Density, lattice parameter b and transverse speed of sound across crystals of space group P2_1/m that contain silicon

For 11 crystals of space group P2_1/m that contain silicon we have calculated the density, lattice parameter b and transverse speed of sound with PET-MAD-S 1.6, and the runs were done in UPET. The results are tabulated below.

| crystal | density (g/cm³) | b (Å) | transverse speed of sound (km/s) |
|---|---|---|---|
| TiPdSi2 | 5.85 | 3.6427 | 2.3 |
| PdPtSiGe | 10.65 | 3.5845 | 2.4 |
| Hf2SiSn | 10.61 | 3.9146 | 2.4 |
| PdPtSi2 | 9.93 | 3.4994 | 2.6 |
| PtIrSi2 | 12.49 | 3.5472 | 2.8 |
| TiIrSi2 | 8.70 | 3.9710 | 2.8 |
| SiSn2N4 | 5.28 | 3.2296 | 3.0 |
| SiGeSnN4 | 5.03 | 3.1170 | 3.6 |
| Si5Sn | 3.22 | 3.9739 | 3.8 |
| TiNbSi4 | 4.86 | 3.5642 | 4.4 |
| ZrTi3Si4 | 4.62 | 3.6342 | 4.5 |

Of the crystals listed, PtIrSi2 has the highest density, at 12.49 g/cm³, whilst Si5Sn has the lowest, at 3.22 g/cm³. Taken across the table, the crystals with the higher transverse speed of sound mostly show the lower density. It does not hold for PtIrSi2 against TiPdSi2: transverse speed of sound 2.8 km/s against 2.3 km/s, but density 12.49 g/cm³ against 5.85 g/cm³, so the density of PtIrSi2 is higher. Mean density: 11.02 g/cm³ for the 3 crystals that contain platinum, 6.02 g/cm³ for all the others.